Table of Young's modulus, minimum optical phonon frequency and density for crystals of four elements

Below are calculated Young's modulus, minimum optical phonon frequency and density for 8 crystals of four elements. Method: PET-OMAD-S, program: UPET 0.3.1.

```
crystal       structure  Young's modulus (GPa)  min. optical phonon at Γ (cm⁻¹)  density (g/cm³)
W2MoSi4Ge2           Cm                 366.70                           123.10            9.607
Na2MoSiO6           R-3                 314.85                            87.26            4.446
Zn3Be2TeS4          R3m                  95.62                            47.47            4.157
Al5Ga2Sb2As5        R3m                  83.26                            31.52            4.340
HfTiMo2C4          C2/m                 432.12                           124.39            9.160
Ti2NbCN2           I4mm                 409.81                           178.20            6.361
Si4Ge2SnC3         P3m1                 159.29                            59.42            4.495
HfTi2V3N6          C2/m                 371.87                          −113.09            7.659
```

The highest density belongs to W2MoSi4Ge2 (9.607 g/cm³), the lowest to Zn3Be2TeS4 (4.157 g/cm³). On the whole, Young's modulus goes up with density: where the density is higher, the Young's modulus tends to be higher too. This does not hold for W2MoSi4Ge2 and Ti2NbCN2, though: the density of W2MoSi4Ge2 is higher (9.607 g/cm³ compared with 6.361 g/cm³), yet its Young's modulus is lower than that of Ti2NbCN2 (366.70 GPa compared with 409.81 GPa). Look at Na2MoSiO6 and Si4Ge2SnC3: density of 4.446 g/cm³ and 4.495 g/cm³, nearly equal, Young's modulus of 314.85 GPa and 159.29 GPa, clearly not. Phonon frequencies are listed below. The negative ones are imaginary frequencies, which means this form of the structure is not stable.